Elemental crystals and their volume per atom and density

Table entries give the volume per atom and density for 12 elemental crystals. These values come from PBEsol calculations carried out in VASP.

| crystal | structure | volume per atom (Å³) | density (g/cm³) |
|---|---|---|---|
| Te | R-3m | 31.3 | 6.76 |
| Tl | C2/c | 28.7 | 11.84 |
| Sc | Pm-3n | 24.5 | 3.04 |
| Sc | P6_3/mmc | 23.7 | 3.15 |
| Li | Pm-3m | 20.3 | 0.57 |
| S | I4/mmm | 19.0 | 2.81 |
| Ta | Pm-3n | 18.2 | 16.48 |
| Si | fcc | 14.1 | 3.32 |
| V | Cmce | 13.0 | 6.50 |
| Cu | P-1 | 11.4 | 9.29 |
| Fe | Pm-3n | 10.9 | 8.47 |
| C | P6_3mc | 9.2 | 2.18 |

The volume per atom ranges from 9.2 Å³ for C to 31.3 Å³ for Te. There is no discernible relation between the density and the volume per atom in these data. Density equals mean atomic mass over volume per atom. The mass is taken in u and the volume in Å³. The factor 1.6605 then converts the quotient to g/cm³.